## Calculated band gaps of crystals that contain titanium

The following table collects band gaps for 12 crystals that contain titanium. These are calculated values, obtained with PBE using CP2K 2026.2. The crystal structures were relaxed beforehand with r2SCAN, a different method from the one used for these values. The mean atomic mass follows from the formula alone, so it is not among the calculated results.

| crystal | band gap (eV) | mean atomic mass (u) |
|---|---|---|
| ZrTi2VO8 (Cm) | 0.423 | 30.5 |
| La2TiPbO6 (P4/mmm) | 0.000 | 62.9 |
| KTi2BiO6 (Fm-3m) | 1.296 | 44.0 |
| Hf2TiVO8 (Cm) | 0.210 | 48.6 |
| HfTiGe2O8 (I-4) | 2.636 | 41.6 |
| SrTiO3 (cubic perovskite) | 1.813 | 36.7 |
| Sr4ZrTi3O12 (Pmmm) | 2.005 | 38.9 |
| Ba2TiNbO6 (P4/mmm) | 0.000 | 51.1 |
| Ba3HfTi2O9 (Amm2) | 2.578 | 55.3 |
| Ti2O3 (R-3c) | 0.000 | 28.7 |
| BaCaTi2O6 (Pmm2) | 1.965 | 36.9 |
| Sr2ZrTiO6 (Pmm2) | 2.440 | 41.0 |

No clear connection between the band gap and the mean atomic mass can be seen among the crystals listed. Among the crystals, 3 contain strontium. Their mean band gap is 2.086 eV, against 1.012 eV for the other crystals. Measured band gaps are usually larger than those calculated with PBE. Whether all of these crystals can be made is a question that calculations of this kind leave open, and some of them exist only on paper.